Listed below are 20 crystals of space group Cm with their effective hole mass and refractive index, calculated in VASP at the PBE level.

| crystal | hole mass (mₑ) | long-wavelength refractive index |
|---|---|---|
| Al4As3F3 | 0.3 | 2.55 |
| YScAlInN4 | 0.6 | 2.54 |
| ZrTiPb2O6 | 0.6 | 2.50 |
| YAlO3 | 2.6 | 1.95 |
| Al3InP4 | 0.4 | 2.95 |
| ScAlIn2N4 | 1.4 | 2.58 |
| Na2LiC3N3O3 | 2.6 | 1.49 |
| Sc2AlInN4 | 0.5 | 2.96 |
| Zn3CdSeS3 | 0.4 | 2.50 |
| ScAlO3 | 3.8 | 2.01 |
| TiSiN2O | 1.4 | 2.32 |
| Y2HfTiO7 | 1.6 | 1.96 |
| Sc2AlGaN4 | 0.4 | 2.96 |
| NaSiGeN3 | 1.6 | 2.14 |
| ScAlN2 | 3.2 | 2.42 |
| ScAl2GaN4 | 2.2 | 2.36 |
| AlBN2 | 0.8 | 2.26 |
| NaLiSi2Ge2N6 | 1.6 | 2.15 |
| ScAlGaInO6 | 1.9 | 2.00 |
| Al3Ga2InP6 | 0.3 | 3.06 |

Of all entries, Al3Ga2InP6 has the highest refractive index (3.06) and Na2LiC3N3O3 the lowest refractive index (1.49). As a tendency, the crystals with the higher refractive indices have the smaller effective hole masses. The tendency does not hold for ScAlN2 compared with Y2HfTiO7. Although the refractive index of ScAlN2 is higher, at 2.42 against 1.96, its effective hole mass of 3.2 mₑ is larger than the 1.6 mₑ of Y2HfTiO7. For ScAlO3 and ScAlGaInO6, the refractive index nearly coincides (2.01, 2.00), while the effective hole mass separates them (3.8 mₑ, 1.9 mₑ). Whether each of these crystals can be made is not settled by such calculations, and some of them exist only on paper.